Crystals that contain oxygen: band gap and effective electron mass

Here are 17 crystals that contain oxygen. The columns show band gap and effective electron mass. These are calculated values. The method is PBEsol+U, and the program is SIESTA. These calculations used fixed structures. They had been relaxed earlier with PBE. The atomic mass column needs no calculation. The formula fixes it.

\begin{tabular}{lrrrr}
\hline
crystal & structure & band gap (eV) & mean atomic mass (u) & electron mass (mₑ) \\
\hline
InAgW2O8 & I-4 & 0.737 & 60 & 0.735 \\
ScGaCu2O4 & P-3m1 & 1.031 & 38 & 0.430 \\
NaFeAsO4 & Pnma & 1.147 & 31 & 0.390 \\
LaTiBiO6 & P312 & 1.569 & 55 & 0.576 \\
KSn2BiO6 & C2/m & 1.832 & 58 & 0.367 \\
Li8GePbO8 & Amm2 & 1.904 & 26 & 0.624 \\
KLaTi2O6 & Fm-3m & 1.959 & 37 & 0.610 \\
Ba3CaTi4O12 & Im-3m & 2.051 & 42 & 0.628 \\
BaSrTi2O6 & P4/mmm & 2.070 & 42 & 0.622 \\
TiSnPb2O6 & Fm-3m & 2.368 & 68 & 0.300 \\
Mg4MnO5 & R-3m & 2.503 & 23 & 0.335 \\
MgFeS2O8 & Amm2 & 2.827 & 23 & 7.569 \\
KZr2BiO6 & C2/m & 2.974 & 53 & 1.232 \\
Li2H2SO & Pm & 3.040 & 11 & 0.509 \\
Mg2SiSnO6 & R3 & 3.249 & 29 & 0.349 \\
ZrHfGe2O8 & I-4 & 3.756 & 45 & 0.776 \\
Li8TiGeO8 & Amm2 & 4.334 & 17 & 0.794 \\
\hline
\end{tabular}

Sort the crystals by band gap. The effective electron mass then shows no clear order.